Point defects in crystals that contain hafnium, with calculated distance to the site's neighbours and change in volume per atom

Below are 14 point defects in crystals that contain hafnium. For each, the table gives distance to the site's neighbours and change in volume per atom as calculated with SevenNet-l3i5 in SevenNet 0.13.0.

```
crystal,crystal structure,defect,mean distance to neighbours (Å),change in volume (%)
ZrHf5N6,P2/m,8.33% C,2.27,0.6
Hf2TiC3,P2/m,25% Sc,2.36,-0.1
HfCoPt6,P4/mmm,"Ni-doped, cell of 32 atoms",2.79,0.0
Hf5Si3,P6_3/mcm,5% Zr,3.20,0.3
Hf5GeN8,Pm,6.25% C,2.08,0.5
Zr4HfC2N3,Cm,"P-doped, cell of 30 atoms",2.47,2.4
Zr4HfTi2N7,Cm,14.3% C,2.25,1.1
Ba2ZrHfO6,P4/mmm,"N-doped, cell of 30 atoms",2.13,0.7
Ba3HfTi2O9,Pmm2,"V-doped, cell of 30 atoms",1.99,-0.2
Zr4Hf3N7,C2/m,"C-doped, cell of 28 atoms",2.27,0.7
Hf3N4,I-43d,"Ti-doped, cell of 28 atoms",2.30,-0.9
Zr3HfCN3,R3m,"S-doped, cell of 32 atoms",2.48,2.5
ZrHf4TiN6,Cm,25% Nb,2.27,-1.1
Zr2HfN3,P-3m1,"C-doped, cell of 36 atoms",2.31,0.5
```

Sorting by change in volume per atom does not put the distance to the site's neighbours in any clear order.